## Selenium vacancies in crystals that contain sulfur compared by maximum gap near the Fermi level, outward shift of the neighbours and maximum shift of a host atom

For 11 selenium vacancies in crystals that contain sulfur, the maximum gap near the Fermi level, outward shift of the neighbours and maximum shift of a host atom were calculated in tblite at the GFN1-xTB level and are listed below.

| crystal | crystal structure | defect | max. gap near the Fermi level (eV) | mean outward shift of neighbours (Å) | max. shift of a host atom (Å) |
|---|---|---|---|---|---|
| W3MoSe7S | P3m1 | Se vacancy (site 7 of 7), cell of 35 atoms | 0.5 | -0.15 | 0.19 |
| W2SeS3 | P3m1 | Se vacancy, cell of 23 atoms | 0.3 | -0.07 | 0.10 |
| ZrSeS | Imma | Se vacancy, cell of 23 atoms | 0.3 | -0.09 | 0.14 |
| W3MoSeS7 | P3m1 | Se vacancy, cell of 47 atoms | 0.2 | -0.10 | 0.17 |
| W4Se7S | P3m1 | Se vacancy (site 4 of 7), cell of 35 atoms | 0.6 | -0.15 | 0.18 |
| Mo3Se2S4 | – | Se vacancy, sheet, cell of 35 atoms | 0.9 | -0.09 | 0.25 |
| PtSeS | – | Se vacancy, sheet, cell of 35 atoms | 0.7 | -0.19 | 0.28 |
| W3MoSe4S4 | Pm | Se vacancy (site 1 of 4), cell of 23 atoms | 0.4 | -0.11 | 0.19 |
| WMo3Se6S2 | P3m1 | Se vacancy (site 4 of 6), cell of 35 atoms | 0.5 | -0.19 | 0.23 |
| WMoSeS3 | P3m1 | Se vacancy (next to 3 W), cell of 35 atoms | 0.5 | -0.13 | 0.17 |
| WMoSe3S | P3m1 | Se vacancy (site 3 of 3), cell of 23 atoms | 0.2 | -0.07 | 0.10 |

The 8 crystals that contain tungsten have a mean maximum shift of a host atom of 0.17 Å. The others average 0.22 Å. Maximum shift of a host atom and maximum gap near the Fermi level tend to rise together here, with some exceptions. One exception: the Se vacancy in W3MoSeS7 has the larger maximum shift of a host atom (0.17 Å against 0.10 Å for the Se vacancy in W2SeS3), yet its maximum gap near the Fermi level (0.2 eV) is smaller than that of the Se vacancy in W2SeS3 (0.3 eV).